Calculated volume per atom and density of crystals of space group R-3 that contain oxygen

For this exercise, 9 crystals of space group R-3 that contain oxygen were calculated with PET-OMat-S in UPET 0.3.1, and the table gives their volume per atom and density. Keep in mind that the mean atomic mass needs no calculation of this kind, since the formula alone fixes it.

| crystal | mean atomic mass (u) | volume per atom (Å³) | density (g/cm³) |
|---|---|---|---|
| Li8NbO6 | 16.3 | 8.90 | 3.040 |
| CaMgC2O6 | 18.4 | 11.06 | 2.769 |
| Li8TaO6 | 22.2 | 8.86 | 4.156 |
| TiAlBi2O6 | 58.9 | 11.91 | 8.213 |
| FeCuC2O6 | 23.9 | 9.84 | 4.042 |
| CaSnO3 | 41.4 | 13.86 | 4.954 |
| KTaO3 | 53.6 | 15.81 | 5.631 |
| Li8VO6 | 13.5 | 8.39 | 2.671 |
| Zr3SnO8 | 43.4 | 11.82 | 6.091 |

Of the crystals in the table, KTaO3 has the largest volume per atom, 15.81 Å³, and Li8VO6 the smallest, 8.39 Å³. Crystals with a higher mean atomic mass mostly have a larger volume per atom as well. Not every pair follows this. Although Li8TaO6 has a higher mean atomic mass than Li8NbO6 (22.2 u against 16.3 u), its volume per atom is smaller (8.86 Å³ against 8.90 Å³).